Using the unnamed code and r2SCAN, the lattice parameter a and density were calculated for 6 crystals of space group P4/nmm that contain arsenic. The results are tabulated below. The mean atomic mass requires no calculation beyond the chemical formula of each crystal.

```json
[
  {"crystal": "NiRhAs", "a (Å)": 3.5843, "density (g/cm³)": 10.0, "mean atomic mass (u)": 78.84},
  {"crystal": "TbCuAs2", "a (Å)": 3.9097, "density (g/cm³)": 8.3, "mean atomic mass (u)": 93.08},
  {"crystal": "CrWAsO", "a (Å)": 3.8267, "density (g/cm³)": 7.8, "mean atomic mass (u)": 81.69},
  {"crystal": "LaFeAsSe", "a (Å)": 4.1191, "density (g/cm³)": 7.1, "mean atomic mass (u)": 87.16},
  {"crystal": "BaZnAsF", "a (Å)": 4.2351, "density (g/cm³)": 5.7, "mean atomic mass (u)": 74.16},
  {"crystal": "NaMgAs", "a (Å)": 4.3951, "density (g/cm³)": 3.0, "mean atomic mass (u)": 40.74}
]
```

The densities and lattice parameters a broadly run against each other: where the density is higher, the lattice parameter a is mostly smaller. A case that does not fit is the comparison of TbCuAs2 (density 8.3 g/cm³, lattice parameter a 3.9097 Å) with CrWAsO (density 7.8 g/cm³, lattice parameter a 3.8267 Å), where the higher density is accompanied by a larger lattice parameter a. The lattice parameters a range from 3.5843 Å for NiRhAs to 4.3951 Å for NaMgAs.